Computed lattice parameter c, density and formation energy of crystals of space group P1 that contain arsenic

For 7 crystals of space group P1 that contain arsenic, the lattice parameter c, density and formation energy were computed with PBEsol in CP2K. The table shows them.

| crystal | c (Å) | density (g/cm³) | formation energy (eV/atom) |
|---|---|---|---|
| BiSbAsPO10 | 7.3461 | 5.04 | −1.203 |
| AlGaAsN | 7.1280 | 4.64 | −0.291 |
| Ga7Sb3As2P2 | 7.1372 | 5.12 | −0.218 |
| Ga7Sb3As3P | 7.1842 | 5.23 | −0.207 |
| Cd2SiGeAsP3 | 6.7746 | 4.52 | −0.136 |
| Cd2SiGeAs3P | 6.9257 | 4.99 | −0.082 |
| Al2In4B2Sb3As5 | 8.2383 | 5.20 | 0.070 |

Crystals with a higher density mostly have a larger lattice parameter c as well, though not without exceptions. Ga7Sb3As2P2 and BiSbAsPO10 go against this. The density of Ga7Sb3As2P2 is higher (5.12 g/cm³ against 5.04 g/cm³), but its lattice parameter c is smaller (7.1372 Å against 7.3461 Å).

Al2In4B2Sb3As5 has the largest lattice parameter c in the table (8.2383 Å). The smallest lattice parameter c belongs to Cd2SiGeAsP3 (6.7746 Å). Split the table by whether the crystals contain antimony: the 4 that do average 7.4764 Å in lattice parameter c, the others 6.9428 Å.